# Calculated density of states near the Fermi level and work function of films that contain zinc

This table holds 11 films that contain zinc. Its columns give the density of states near the Fermi level and work function. All values came from LDA calculations in CP2K 2026.2. We did not relax the structures here. That had been done earlier with PBE.

```
crystal,crystal structure,film,DOS within 0.2 eV of the Fermi level (states/eV per atom),work function (eV)
ZnCu(110),CsCl type,4.2 Å,0.50,4.7
TiZn2Cu(110),–,"8 Å, Ti at the surface",1.07,4.8
ScZn2(001),I4_1/amd,17.7 Å,0.75,3.6
Zr2Zn(100),I4/mmm,6.6 Å,1.49,4.1
Mg2Zn(001),C2/c,10.0 Å,0.33,4.0
LaZnNi(10-10),P-62m,12.6 Å,0.80,3.0
Zn2GaNi3(110),P4/mmm,3.9 Å,0.66,4.7
MnZn3(111),Cu3Au type,8.8 Å,0.54,4.5
Zn2CuAg(110),–,"8 Å, Ag at the surface",0.37,4.8
ZnCu2(100),C2/m,7.9 Å,0.27,4.5
Zn2NiCu(110),–,"8 Å, Ni at the surface",0.50,4.9
```

In these crystals, the density of states near the Fermi level did not follow the work function in any clear way. Among the crystals that contain copper, 5 in all, the work function averaged 4.7 eV. The remaining crystals averaged 4.0 eV.